The band gap, volume per atom, effective hole mass and density of 10 crystals that contain scandium are given below. These values come from calculations with PBEsol in VASP 6.6.1.

| crystal | band gap (eV) | volume per atom (Å³) | hole mass (mₑ) | density (g/cm³) |
|---|---|---|---|---|
| ScAlGa2S6 (R3) | 1.448 | 18.42 | 0.87 | 3.639 |
| Sc3Al2InN6 (Amm2) | 1.408 | 12.32 | 0.41 | 4.355 |
| YScAl2O6 (R32) | 4.060 | 9.75 | 0.92 | 4.836 |
| ScCuSi2O6 (C2/c) | 2.740 | 13.87 | 2.83 | 3.121 |
| ScGaAs2 (P3m1) | 0.755 | 25.21 | 0.19 | 4.356 |
| Sc2In2BN5 (R3m) | 0.858 | 10.58 | 0.69 | 6.281 |
| ScHO2 (Pa-3) | 4.025 | 8.73 | 0.92 | 3.706 |
| ScTlSeS (P2/m) | 0.310 | 23.70 | 0.23 | 6.313 |
| CsLuScAsC (P4_2mc) | 0.485 | 30.26 | 0.74 | 4.827 |
| Sc3AlIn2N6 (P2/m) | 0.894 | 11.21 | 0.28 | 5.869 |

There is a general trend between the effective hole mass and the band gap. It is not strict, but a larger effective hole mass mostly means a larger band gap. CsLuScAsC and Sc3AlIn2N6 run against this tendency. Although CsLuScAsC has the larger effective hole mass (0.74 mₑ, compared with 0.28 mₑ for Sc3AlIn2N6), its band gap of 0.485 eV is smaller than the 0.894 eV of Sc3AlIn2N6.